For 7 crystals that contain oxygen, the band gaps listed here come from calculations with r2SCAN+rVV10, carried out in VASP. These calculations started from structures already relaxed with PBE. One column stands apart: the mean atomic mass is read off the formula, not obtained from the calculations.

```
crystal	band gap (eV)	mean atomic mass (u)
PbO2 (P4_2/mnm)	0.0	79.73
GaInCu2O4 (P-3m1)	0.6	46.95
Sr2TiSnO6 (P4/mmm)	2.2	43.78
Mn2CoSnO6 (R3)	0.0	38.35
ScGaO3 (I4/mcm)	3.0	32.54
Mg3ZnO4 (Pmmm)	3.5	25.29
MgTi2O5 (Cmcm)	3.2	25.00
```

There is a general trend linking the two properties. Crystals whose mean atomic mass is higher mostly have a band gap that is smaller. GaInCu2O4 and Mn2CoSnO6 go against the tendency: GaInCu2O4 has the higher mean atomic mass of the two (46.95 u against 38.35 u), while its band gap is larger (0.6 eV against 0.0 eV).